**Point defects in crystals that contain phosphorus: change in volume per atom and maximum gap near the Fermi level**

The table below holds 8 point defects in crystals that contain phosphorus. Its columns give the change in volume per atom and maximum gap near the Fermi level. The values come from calculations with PBEsol in GPAW.

```
crystal      crystal structure                                                            defect  change in volume (%)  max. gap near the Fermi level (eV)
Li2FeP2S6                 P312                                                          16.7% Te                   8.1                                 0.3
Al2In3As2P3                 Cm                                                          16.7% Si                   0.6                                 0.8
LiZnP             half-Heusler                                        Pb-doped, cell of 48 atoms                   3.9                                 1.0
Al2In2AsP3                  Pm                                        Se-doped, cell of 32 atoms                   0.4                                 1.0
Al4In2As3P3                 Cm                                                          11.1% Si                   0.5                                 1.1
CdSiP2                   I-42d                                                            25% Zn                  −2.6                                 1.2
AlP                       Imm2  S-doped, −1% biaxial strain in the (110) plane, cell of 32 atoms                  −0.1                                 1.3
Al5GaAsP5                   Cm                                                             20% S                  −1.1                                 1.4
```

A larger maximum gap near the Fermi level usually means a smaller change in volume per atom in this table. The link is a tendency, not an exact one. Pb-doped LiZnP and Al2In3As2P3 with 16.7% Si do not fit the tendency. Pb-doped LiZnP has a larger maximum gap near the Fermi level (1.0 eV, against 0.8 eV for Al2In3As2P3 with 16.7% Si). Its change in volume per atom is larger all the same (3.9 %, against 0.6 %). The largest maximum gap near the Fermi level in the table is that of Al5GaAsP5 with 20% S. The smallest is that of Li2FeP2S6 with 16.7% Te.